# Computed elastic constant C12, Debye temperature, mean nearest-neighbour distance and Poisson's ratio across crystals of the Cu3Au type

We report here the elastic constant C12, Debye temperature, mean nearest-neighbour distance and Poisson's ratio of 9 crystals of the Cu3Au type. Each value comes from an LDA calculation run in GPAW 26.7.0.

```
crystal  C12 (GPa)  elastic Debye temperature (K)  mean nearest-neighbour distance (Å)  Poisson's ratio
LiAu3          127                         210.46                                2.807            0.376
InPt3          209                         272.57                                2.800            0.357
LaPd3          113                         289.70                                2.912            0.330
Ti3Hg          114                         333.50                                2.853            0.323
YPd3           132                         331.01                                2.839            0.321
ScPd3          154                         372.93                                2.759            0.319
Ni3Ru          234                         500.50                                2.483            0.318
TaRh3          220                         480.24                                2.704            0.258
VRh3           215                         561.61                                2.640            0.248
```

When the crystals are compared pairwise, the one with the higher elastic constant C12 mostly has the smaller mean nearest-neighbour distance. An exception is found in InPt3 and ScPd3. The elastic constant C12 is 209 GPa for InPt3 and 154 GPa for ScPd3, so InPt3 has the higher elastic constant C12, while its mean nearest-neighbour distance, 2.800 Å, is larger than that of ScPd3, 2.759 Å. At the upper end of the mean nearest-neighbour distance column stands LaPd3 with 2.912 Å. At the lower end stands Ni3Ru with 2.483 Å.